**Table of degree of spin polarisation near the Fermi level, density of states near the Fermi level, volume per atom and Fermi velocity for crystals of space group Pmmm**

The table lists degree of spin polarisation near the Fermi level, density of states near the Fermi level, volume per atom and Fermi velocity for 10 crystals of space group Pmmm, calculated with PBEsol in GPAW.

```
crystal   degree of spin polarisation (%)  DOS within 0.2 eV of the Fermi level (states/eV per atom)  volume per atom (Å³)  mean Fermi velocity (×10⁵ m/s)
TiAlCoIr                             40.2                                                      0.517                  13.2                            3.07
FeCoPd2                              70.7                                                      0.981                  13.0                            2.77
FeCoPtRh                              1.2                                                      1.184                  12.8                            2.90
NbCoNiRu                              1.2                                                      0.892                  12.6                            3.02
AlCoNiIr                             28.1                                                      1.227                  12.0                            2.50
FeNi2Pt                              54.6                                                      1.056                  12.0                            2.71
TiCoCu2                              19.3                                                      0.607                  12.0                            3.24
MnFeCoPt                             44.2                                                      1.525                  11.8                            2.57
MnFeCoNi                             38.0                                                      1.383                  10.5                            2.47
ScCrH2                               12.9                                                      0.424                  10.0                            3.21
```

- No crystal in the table exceeds MnFeCoPt in density of states near the Fermi level (1.525 states/eV per atom), and none falls below ScCrH2 (0.424 states/eV per atom).
- A higher Fermi velocity generally goes with a lower density of states near the Fermi level here, though not in every case.
- Not every pair fits. Although the Fermi velocity of FeCoPtRh is higher than that of FeCoPd2 (2.90 ×10⁵ m/s, 2.77 ×10⁵ m/s), its density of states near the Fermi level, 1.184 states/eV per atom, is higher than the 0.981 states/eV per atom of FeCoPd2.
- Crystals that contain iron (5 in the table) average 1.226 states/eV per atom in density of states near the Fermi level, while the others average 0.733 states/eV per atom.